Basal-plane phonon-limited hole mobility at 300 K, basal-plane lattice thermal conductivity at 300 K and heat capacity at 300 K of crystals of space group P-4m2 that contain phosphorus

Here we look at 6 crystals of space group P-4m2 that contain phosphorus. Their basal-plane phonon-limited hole mobility at 300 K, basal-plane lattice thermal conductivity at 300 K and heat capacity at 300 K were calculated with PBEsol in Quantum ESPRESSO and are given in the table. For the mobility, the bands were fitted to HSE06 in VASP, and the electron–phonon couplings come from a GGA in Quantum ESPRESSO.

\begin{tabular}{lrrr}
\hline
crystal & basal-plane phonon-limited hole mobility at 300 K (cm²/(V s)) & basal-plane lattice thermal conductivity at 300 K (W/(m K)) & isobaric heat capacity at 300 K (J/(K·mol of atoms)) \\
\hline
Al2SbP & 763.6 & 36.83 & 21.9 \\
AlInP2 & 184.8 & 38.72 & 21.7 \\
GaAlP2 & 137.2 & 49.22 & 21.2 \\
Al2AsP & 156.5 & 53.76 & 21.4 \\
GaBP2 & 589.2 & 87.95 & 19.1 \\
AlBP2 & 406.4 & 96.60 & 18.6 \\
\hline
\end{tabular}

Al2SbP has the highest heat capacity at 300 K here, 21.9 J/(K·mol of atoms), while AlBP2 has the lowest heat capacity at 300 K, 18.6 J/(K·mol of atoms). On the whole, the heat capacity at 300 K goes down as the basal-plane lattice thermal conductivity at 300 K goes up: where the basal-plane lattice thermal conductivity at 300 K is higher, the heat capacity at 300 K tends to be lower. Al2AsP and GaAlP2 go against this. Although Al2AsP has the higher basal-plane lattice thermal conductivity at 300 K of the two, 53.76 W/(m K) against 49.22 W/(m K), its heat capacity at 300 K is higher, 21.4 J/(K·mol of atoms) against 21.2 J/(K·mol of atoms).